# Minimum direct gap and volume per atom of crystals of four elements

For 13 crystals of four elements, the minimum direct gap and volume per atom were calculated at the PBE level using VASP. The results are collected in the following table.

\begin{tabular}{lrrr}
\hline
crystal & structure & minimum direct gap (eV) & volume per atom (Å³) \\
\hline
SrZr2PbO6 & Cm & 3.694 & 14.855 \\
SrHf2PbO6 & P4mm & 3.459 & 14.343 \\
LiGaAs2O7 & C2 & 2.633 & 11.864 \\
CsAlTeSe & Fmmm & 2.248 & 35.733 \\
Li2Be2CS & P4mm & 2.041 & 10.330 \\
La3AgSnS7 & P6\_3 & 1.978 & 24.070 \\
Ba2SrTi3O9 & P-3m1 & 1.946 & 12.833 \\
BaTiAl2O6 & R32 & 1.678 & 11.075 \\
La3Ti2N3O4 & Immm & 1.026 & 13.475 \\
ZnCdGeO4 & Pmma & 0.660 & 12.245 \\
Zn2Cd3SeS4 & R3m & 0.626 & 24.351 \\
NbAlSn2O6 & P4/mmm & 0.593 & 12.296 \\
GaCuSeS & I2\_12\_12\_1 & 0.342 & 20.872 \\
\hline
\end{tabular}

- The largest minimum direct gap in the table belongs to SrZr2PbO6, with 3.694 eV. The smallest belongs to GaCuSeS, with 0.342 eV.
- Plotting the minimum direct gap against the volume per atom for these entries gives no recognizable trend.
- The mean minimum direct gap is 3.033 eV over the 3 crystals that contain strontium and 1.383 eV over the rest.